## Calculated defect formation energy and maximum shift of a host atom of point defects in crystals that contain hafnium

The following table gives calculated values of defect formation energy and maximum shift of a host atom for 10 point defects in crystals that contain hafnium. The calculations were carried out in UPET 0.3.1 at the PET-OMat-S level.

```
crystal,crystal structure,defect,defect formation energy (eV),max. shift of a host atom (Å)
HfTiNbC3,P3m1,"C interstitial, cell of 25 atoms",4.114,0.34
HfPdBi,I4mm,"Bi-on-Pd antisite, cell of 27 atoms",2.029,0.28
HfCo2,cubic Laves,"Co-on-Hf antisite, cell of 24 atoms",1.550,0.25
ZrHf5N6,P-62m,"Hf vacancy (site 2 of 2), cell of 35 atoms",3.569,0.12
HfV2Si,Heusler,"Hf-on-V antisite, cell of 32 atoms",0.706,0.11
YZr2Hf,P3m1,"Zr-on-Y antisite (site 1 of 3), cell of 48 atoms",-0.226,0.08
HfMoN2,P-6m2,"Hf vacancy, cell of 35 atoms",-0.031,0.08
Hf3Nb2CN4,R-3m,"N vacancy (next to 3 Hf and 3 Nb), cell of 39 atoms",2.320,0.07
Hf2Ti2CN3,R3m,"Hf-on-Ti antisite (next to 6 N), cell of 32 atoms",-0.169,0.04
HfSeS,–,"S-on-Se antisite, sheet, cell of 36 atoms",-0.375,0.03
```

The calculated defect formation energy reaches its largest value for the C interstitial in HfTiNbC3, namely 4.114 eV, and its smallest for the S-on-Se antisite in HfSeS, namely -0.375 eV. Crystals with a larger maximum shift of a host atom tend to have a higher defect formation energy as well, although the trend is not strict. One pair that departs from this trend is the Hf-on-V antisite in HfV2Si and the N vacancy in Hf3Nb2CN4. Although the maximum shift of a host atom of the Hf-on-V antisite in HfV2Si is larger (0.11 Å compared with 0.07 Å), its defect formation energy of 0.706 eV is lower than the 2.320 eV found for the N vacancy in Hf3Nb2CN4.

The defects are neutral, and their energies refer to atoms exchanged with the pure elements.